# Calculated density and mean nearest-neighbour distance for crystals of space group Pnma

For 8 crystals of space group Pnma, the density and mean nearest-neighbour distance were obtained from SevenNet-0 calculations carried out in SevenNet 0.13.0, and the results are compiled below. Mean atomic masses were obtained from the formulae rather than from the calculations.

```
crystal  density (g/cm³)  mean nearest-neighbour distance (Å)  mean atomic mass (u)
ZrGe               7.074                               2.7463                  81.9
SnS                4.881                               2.6548                  75.4
Nb2P5              5.026                               2.4142                  48.7
VS                 5.120                               2.3229                  41.5
SrZnO2             5.379                               2.1434                  46.2
V2O3               5.040                               2.0370                  30.0
LiMnPO4            3.325                               1.7238                  22.4
BeAl2O4            3.600                               1.7025                  18.1
```

Among the crystals listed, ZrGe exhibits the largest mean nearest-neighbour distance, at 2.7463 Å, while BeAl2O4 exhibits the smallest, at 1.7025 Å. In most cases, the mean atomic mass is higher where the mean nearest-neighbour distance is larger. This tendency is not followed by VS and SrZnO2. Although the mean nearest-neighbour distance of VS is larger (2.3229 Å against 2.1434 Å), its mean atomic mass of 41.5 u is lower than the 46.2 u of SrZnO2.